PBEsol calculations performed in SIESTA 5.4.2 provide the effective hole mass, mean nearest-neighbour distance and density of the 11 crystals of space group I4/mmm collected here. The mean atomic mass is included for reference. It is derived from the formula rather than from the calculations.

```
crystal     hole mass (mₑ)  mean atomic mass (u)  mean nearest-neighbour distance (Å)  density (g/cm³)
K5Sr2P3               0.65                 46.37                               3.2664              2.3
K5Ca2P3               0.66                 36.86                               3.1885              2.0
K2PbF4                0.57                 51.63                               2.4022              3.9
Ca2ZnCl2O2            0.70                 35.49                               2.3153              3.7
Ba3In2O6              1.17                 67.06                               2.2543              6.4
Na4LiH5               0.76                 10.39                               2.2360              1.4
Ba3Ga2O6              1.11                 58.86                               2.1592              6.3
Ca2HfO4               1.38                 46.09                               2.0739              5.5
BaLi2Ta2O7            1.38                 52.09                               2.0448              7.2
CaC2                  2.30                 21.37                               1.7054              2.3
Li2CN2                1.15                 10.78                               1.5865              1.5
```

Among these crystals, CaC2 has the largest effective hole mass (2.30 mₑ) and K2PbF4 the smallest effective hole mass (0.57 mₑ). A larger mean nearest-neighbour distance is, for most entries, accompanied by a smaller effective hole mass. Compared with Li2CN2, Ca2HfO4 combines a larger mean nearest-neighbour distance (2.0739 Å versus 1.5865 Å) with a larger effective hole mass (1.38 mₑ versus 1.15 mₑ), contrary to the tendency stated above. Among the entries, 3 crystals contain potassium. Their mean effective hole mass is 0.63 mₑ, against 1.24 mₑ for the rest of the table.